We have now calculated the electron affinity and band gap for 12 films that contain arsenic, using PBE in GPAW 26.7.0, and the results are collected in the table.

| crystal | crystal structure | film | electron affinity (eV) | band gap (eV) |
|---|---|---|---|---|
| Ga3AlAs4(11-20) | P3m1 | 4.1 Å | 3.694 | 1.877 |
| Al4As3F3(010) | Cm | 7.9 Å | 3.806 | 1.861 |
| Al2SbAs(11-20) | R3m | 4.2 Å | 3.679 | 1.698 |
| AlGaInAs3(100) | Imm2 | 4.2 Å | 3.754 | 1.430 |
| Ga4AsP2N(100) | – | 8 Å, N at the surface | 3.997 | 1.365 |
| Al3GaAs3P(010) | Cm | 8.0 Å | 4.031 | 1.215 |
| Ga3SbAs2(11-20) | P3m1 | 8.4 Å | 3.911 | 0.896 |
| GaIn2As3(11-20) | P3m1 | 8.5 Å | 4.055 | 0.882 |
| Ga2SbAs(11-20) | P3m1 | 10.6 Å | 4.072 | 0.730 |
| InAs(110) | zinc blende | 6.5 Å | 4.382 | 0.524 |
| Ga5Sb2As3(110) | – | 10 Å, Sb at the surface | 3.929 | 0.395 |
| GaIn2SbAs2(010) | Imm2 | 6.5 Å | 4.211 | 0.318 |

InAs(110) comes out on top for electron affinity with 4.382 eV, while Al2SbAs(11-20) sits at the bottom with 3.679 eV. On the whole, the electron affinity goes down as the band gap goes up, although some crystals may not fit the trend. GaIn2As3(11-20) and Ga5Sb2As3(110) go against this. The band gap of GaIn2As3(11-20) is larger (0.882 eV versus 0.395 eV), but its electron affinity, 4.055 eV, is larger than the 3.929 eV of Ga5Sb2As3(110). The mean electron affinity is 3.793 eV among the 5 crystals that contain aluminium and 4.080 eV among those that don't.